Entries: 9 crystals that contain selenium. Columns: volume per atom and density, as calculated with PBE+D3(BJ) in the unnamed plane-wave code. The mean atomic mass is not a calculated result. It follows from the formula.

```
crystal	volume per atom (Å³)	density (g/cm³)	mean atomic mass (u)
HfSe2 (P6_3/mmc)	24.264	7.675	112
Sb2As2Te3Se3 (C2/m)	26.950	6.242	101
HfSn2Se2S4 (P3m1)	23.207	5.582	78
Ga3InTeSe3 (P3m1)	26.964	5.300	86
In4TeSeS2 (Cm)	29.507	5.135	91
AlIn7Te2Se3S3 (P3m1)	28.711	5.129	89
VMo3SeS7 (Cm)	17.327	5.129	54
Sn4TeSeS6 (Pm)	24.232	4.990	73
Zr2SeS3 (P3m1)	22.441	4.410	60
```

Where the volume per atom is larger, the mean atomic mass is higher in most cases. The comparison between AlIn7Te2Se3S3 and HfSe2 breaks the pattern. The volume per atom is 28.711 Å³ for AlIn7Te2Se3S3 and 24.264 Å³ for HfSe2, but the mean atomic mass of AlIn7Te2Se3S3, 89 u, is lower than the 112 u found for HfSe2.